Each of the 8 films that contain titanium below appears with its work function, surface energy and density of states near the Fermi level, computed with PBE in GPAW 26.7.0.

\begin{tabular}{lrrrrr}
\hline
crystal & crystal structure & film & work function (eV) & surface energy (J/m²) & DOS within 0.2 eV of the Fermi level (states/eV per atom) \\
\hline
ZrTi2N3(010) & Immm & 4.4 Å & 2.6 & 1.3 & 0.5 \\
TiBeCo2(110) & Heusler & 7.9 Å & 4.5 & 2.5 & 0.7 \\
TiFeB2(110) & Pmn2\_1 & 8.0 Å & 4.4 & 2.9 & 0.7 \\
TiTaSi2(11-20) & R-3m & 7.2 Å & 4.5 & 1.8 & 0.8 \\
TiAg(100) & P4/nmm & 8.7 Å & 3.6 & 1.6 & 0.9 \\
TiAl(110) & P4/mmm & 12.0 Å & 4.1 & 1.6 & 0.9 \\
Ti3Sn(001) & Cmcm & 9.5 Å & 4.2 & 1.6 & 1.4 \\
HfTi3(110) & Pmmm & 7.3 Å & 4.5 & 1.8 & 2.1 \\
\hline
\end{tabular}

On the whole, the surface energy follows the work function, with a larger work function usually accompanied by a higher surface energy. One case against the tendency: TiTaSi2(11-20), with a larger work function than TiFeB2(110) (4.5 eV against 4.4 eV), has a surface energy of 1.8 J/m², which is lower than the 2.9 J/m² of TiFeB2(110).